**Results for crystals of space group P-43m: bulk modulus, shear modulus and volume per atom**

We computed the bulk modulus, shear modulus and volume per atom of 10 crystals of space group P-43m at the WC level in SIESTA, and the table gathers the values.

| crystal | bulk modulus (GPa) | shear modulus (GPa) | volume per atom (Å³) |
|---|---|---|---|
| Zn3PbTe4 | 45 | 2.4 | 32.0 |
| CuAg3I4 | 41 | 6.3 | 31.6 |
| Hg3PbTe4 | 47 | 8.0 | 36.6 |
| CdHg3Se4 | 54 | 11.6 | 29.1 |
| Cd3HgSe4 | 54 | 12.6 | 28.6 |
| Hg4Te3S | 56 | 16.2 | 31.4 |
| ZnCd3O4 | 119 | 17.7 | 15.0 |
| Ga3InSb4 | 49 | 25.7 | 30.7 |
| Si5Sn3 | 67 | 41.3 | 25.4 |
| Si7Ge | 88 | 58.8 | 20.7 |

Crystals with a larger volume per atom mostly show a lower bulk modulus, although not every pair need follow this. One departure concerns Hg3PbTe4 and CuAg3I4. With 36.6 Å³, Hg3PbTe4 has a larger volume per atom than CuAg3I4 with 31.6 Å³, but its bulk modulus is higher: 47 GPa compared with 41 GPa. The mean volume per atom is 33.3 Å³ among the 3 entries that contain tellurium and 25.9 Å³ among those that do not.